For 13 crystals that contain tungsten, density and mean nearest-neighbour distance were calculated with VASP 6.6.1 at the TPSS level, and the results are collected below. The mean atomic mass is not a calculated result but follows from the formula.

| crystal | structure | density (g/cm³) | mean nearest-neighbour distance (Å) | mean atomic mass (u) |
|---|---|---|---|---|
| WMoO6 | Fm-3m | 5.550 | 1.91 | 46.97 |
| KCaNbWO6 | F-43m | 5.852 | 2.15 | 45.19 |
| K2WSnO6 | P4/mmm | 6.048 | 2.12 | 47.67 |
| WO3 | P4/nmm | 6.769 | 1.85 | 57.96 |
| HfWO5 | Pmn2_1 | 7.242 | 1.90 | 63.19 |
| WMoSi4 | Cmme | 8.125 | 2.60 | 65.36 |
| VWC2 | Pmm2 | 10.889 | 2.15 | 64.70 |
| Ru3WSi2 | P4/mmm | 11.405 | 2.53 | 90.54 |
| W5Mo3N8 | C2/m | 13.564 | 2.18 | 82.44 |
| W2MoN3 | P-62c | 13.695 | 2.19 | 84.28 |
| Ta2W3MoN6 | Amm2 | 14.386 | 2.20 | 91.12 |
| Ta2W3C2N3 | Pm | 15.395 | 2.20 | 97.95 |
| AuW | CsCl type | 19.012 | 2.79 | 190.41 |

Among these crystals, AuW has the highest density (19.012 g/cm³) and WMoO6 the lowest (5.550 g/cm³). In general, the density is higher where the mean atomic mass is higher, with some exceptions. The trend does not hold for WMoO6 and KCaNbWO6. Although WMoO6 has the higher mean atomic mass (46.97 u against 45.19 u), its density is lower: 5.550 g/cm³ against 5.852 g/cm³. Volume per atom decides the comparison here: 14.1 Å³ for WMoO6 against 12.8 Å³ for KCaNbWO6. Density is mean atomic mass divided by this volume, so WMoO6 ends up less dense even though its atoms are heavier.